For 6 crystals that contain indium, the densities below were calculated with LDA in CP2K 2026.2. Unlike the other columns, the mean atomic mass follows directly from the formula.

| crystal | structure | mean atomic mass (u) | density (g/cm³) |
|---|---|---|---|
| In4BiSb3 | Pmm2 | 129 | 6.23 |
| In2SbAs | I-42d | 107 | 5.79 |
| GaIn2 | Cmcm | 100 | 7.38 |
| Al5InSbAs5 | Pm | 62 | 4.29 |
| Al6In2Te2Se3S3 | P3m1 | 61 | 4.04 |
| AlIn3PN3 | P3m1 | 56 | 5.78 |

The highest density belongs to GaIn2, the lowest to Al6In2Te2Se3S3. As a rule, a higher mean atomic mass goes with a higher density in this table. One exception: In4BiSb3 has a higher mean atomic mass than GaIn2 (129 u against 100 u), while its density is lower (6.23 g/cm³ against 7.38 g/cm³). Since density is mean atomic mass over volume per atom, In4BiSb3 is less dense than GaIn2 when its larger volume per atom (34.423 Å³ against 22.441 Å³) outweighs its heavier atoms, which is the case here.